The values below are maximum atomic spin moment and gap between filled and empty levels of 14 point defects in crystals that contain manganese, computed with HSE06 as implemented in VASP. The crystal structures were relaxed beforehand with a different method, PBE.

| crystal | crystal structure | defect | max. spin moment of an atom (μB) | gap between filled and empty levels (eV) |
|---|---|---|---|---|
| MgMnF4 | Cmmm | Mg-on-Mn antisite, cell of 24 atoms | 4.66 | 5.24 |
| NaMnO2 | P2/c | O interstitial, cell of 33 atoms | 3.72 | 3.60 |
| Mn3Cd2O8 | P6_3mc | F-doped, cell of 26 atoms | 3.77 | 2.13 |
| MnCO3 | R-3c | Cu-doped, cell of 40 atoms | 4.61 | 1.53 |
| LiNbMnO4 | P4_322 | Li-on-Mn antisite, cell of 28 atoms | 4.54 | 1.36 |
| CsMnI3 | P6_3/mmc | Mn vacancy, cell of 29 atoms | 4.51 | 0.71 |
| MnNiO3 | R-3 | 25% Mg | 3.18 | 0.41 |
| MgMnTe2 | P-4m2 | In-doped, cell of 32 atoms | 4.42 | 0.34 |
| Mn2BiSbO6 | R3 | Pt-doped, cell of 30 atoms | 4.38 | 0.33 |
| KMnF3 | cubic perovskite | 25% Cu | 4.55 | 0.00 |
| MnZn5Se6 | Pmm2 | P-doped, cell of 24 atoms | 4.32 | 0.00 |
| LiMnO2 | Pmmn | Li interstitial, cell of 33 atoms | 4.15 | 0.00 |
| Sr2MnO4 | I4/mmm | Cu interstitial, cell of 29 atoms | 3.49 | 0.00 |
| MnCr2S4 | spinel | Mn vacancy, cell of 27 atoms | 4.37 | 0.00 |

The maximum atomic spin moment does not follow the gap between filled and empty levels in any clear way here.